For 9 crystals of space group P4/mmm we calculated the maximum atomic spin moments with LDA in FLEUR. The values are set out in the following table. Structural relaxation was carried out separately, with PBEsol, prior to these calculations. The mean atomic mass is not a calculated result: it follows directly from the chemical formula.

| crystal | max. spin moment of an atom (μB) | mean atomic mass (u) |
|---|---|---|
| NbCrCN | 2.01 | 42.73 |
| MnGeS2 | 4.02 | 47.92 |
| MnFeNi6 | 2.91 | 57.87 |
| Co9Ni2Pt | 1.65 | 70.24 |
| Fe3Ni4Pt | 2.68 | 74.67 |
| CoCu9Pt2 | 1.32 | 85.08 |
| MnFePd6 | 3.65 | 93.66 |
| MnFePt6 | 3.54 | 160.16 |
| FePt3 | 3.14 | 160.27 |

No clear trend links mean atomic mass with maximum atomic spin moment across these crystals. Splitting the table, the 4 crystals that contain manganese give a mean maximum atomic spin moment of 3.53 μB and the others 2.16 μB. The largest maximum atomic spin moment belongs to MnGeS2 (4.02 μB) and the smallest to CoCu9Pt2 (1.32 μB).